### Computed minimum direct gap, effective electron mass and formation energy for a set of crystals of space group Cm

In this example we consider 10 crystals of space group Cm. For each of them the minimum direct gap, effective electron mass and formation energy were calculated at the PBE level using CP2K, and the results are collected in the following table.

| crystal | minimum direct gap (eV) | electron mass (mₑ) | formation energy (eV/atom) |
|---|---|---|---|
| YAl4GaN6 | 2.90 | 0.288 | -1.171 |
| ScInO3 | 2.56 | 0.375 | -2.455 |
| ZnCdSn2O6 | 1.00 | 0.207 | -1.291 |
| Zn3SnO4 | 1.45 | 0.601 | -1.209 |
| Sc2Sn2Se5 | 1.16 | 0.889 | -1.062 |
| MgZn2O3 | 1.32 | 0.207 | -1.777 |
| Sc5GaN6 | 1.56 | 0.541 | -1.601 |
| AlGa2P2N | 0.43 | 0.115 | -0.470 |
| ZrTa2CdO8 | 3.35 | 1.183 | -2.700 |
| ScAlGaInS6 | 1.29 | 0.853 | -0.933 |

In most cases, a crystal whose minimum direct gap is larger has a formation energy that is lower. The tendency does not hold for every pair. Compare YAl4GaN6 and MgZn2O3: YAl4GaN6 has the larger minimum direct gap (2.90 eV against 1.32 eV), while its formation energy is higher (-1.171 eV/atom against -1.777 eV/atom).